The table below lists the density of states near the Fermi level and net spin moment per atom of 13 crystals that contain nickel, as calculated with LDA in FLEUR. All structures had first been relaxed with PBE, and the calculations were then done on them. The mean atomic mass needs no calculation of this kind, since it follows from the formula alone.

```
crystal,DOS within 0.2 eV of the Fermi level (states/eV per atom),mean atomic mass (u),net moment per atom (μB)
Fe2CoNi (Cmcm),0.99,57,1.9
FeNi (P4/nmm),1.00,57,1.5
FeNi (R-3m),1.04,57,1.5
MnFe2Ni3 (P2/m),1.05,57,1.6
GaNi3 (Cu3Au type),1.07,61,0.2
Fe4CoNi2Pt (P4mm),1.18,74,1.8
VFeNiGe (F-43m),1.39,60,0.2
CoNi3Pd2 (Amm2),1.44,75,0.7
Co2NiAg (P4/mmm),1.53,71,1.0
FeNi (CsCl type),1.71,57,1.7
NiPt (P4/mmm),1.74,127,0.5
Ni3Pd (I4/mmm),1.79,71,0.6
Ni3Pt (Fm-3m),1.91,93,0.0
```

No crystal in the table exceeds Ni3Pt in density of states near the Fermi level, which reaches 1.91 states/eV per atom there, and none falls below Fe2CoNi, at 0.99 states/eV per atom. Crystals with a higher density of states near the Fermi level mostly have a higher mean atomic mass as well. The tendency has exceptions. One is FeNi (CsCl type), which has a higher density of states near the Fermi level than GaNi3 (1.71 states/eV per atom against 1.07 states/eV per atom) but a mean atomic mass of 57 u, lower than the 61 u of GaNi3. Another counter-example is provided by Ni3Pd and CoNi3Pd2. Of the two, Ni3Pd has the higher density of states near the Fermi level (1.79 states/eV per atom against 1.44 states/eV per atom), but its mean atomic mass (71 u) is lower than that of CoNi3Pd2 (75 u). The density of states near the Fermi level of FeNi (CsCl type) (1.71 states/eV per atom) is close to that of NiPt (1.74 states/eV per atom). Their mean atomic mass, however, differs clearly: 57 u against 127 u.